Effective electron mass, layer spacing, ionisation energy and effective hole mass for a set of sheets that contain hafnium

The table below lists effective electron mass, layer spacing, ionisation energy and effective hole mass for 10 sheets that contain hafnium. All values were calculated at the PBE+D3(BJ) level with GPAW.

| crystal | form | electron mass (mₑ) | layer spacing (Å) | ionisation energy (eV) | hole mass (mₑ) |
|---|---|---|---|---|---|
| ZrHf3Se8 | 2 layers | 0.32 | 6.091 | 5.4 | 0.18 |
| ZrHf3Se7S | 2 layers | 0.33 | 6.067 | 5.5 | 0.19 |
| Hf2TiSnS8 | 2 layers | 0.36 | 5.758 | 6.3 | 0.40 |
| ZrHfSe2S2 | 2 layers | 0.38 | 5.932 | 5.7 | 0.19 |
| HfSeS | 5 layers | 0.39 | 5.929 | 5.7 | 0.21 |
| HfS3 | 2 layers | 0.43 | 8.854 | 5.9 | 0.48 |
| ZrHf3S8 | 2 layers | 0.43 | 5.779 | 6.3 | 0.26 |
| HfS2 | 3 layers | 0.44 | 5.776 | 6.3 | 0.26 |
| ZrHfTiS6 | 2 layers | 0.52 | 5.692 | 6.2 | 0.23 |
| HfPt2S6 | 2 layers | 1.00 | 5.778 | 6.0 | 1.01 |

Averaged over the 4 crystals that contain selenium, the ionisation energy is 5.6 eV, against 6.2 eV for the remaining crystals. There is a tendency for the layer spacing to be smaller in crystals whose ionisation energy is higher, with some exceptions. The tendency does not hold for HfS3 compared with ZrHf3Se7S. With a higher ionisation energy (5.9 eV, against 5.5 eV for ZrHf3Se7S), HfS3 has a larger layer spacing, 8.854 Å against 6.067 Å.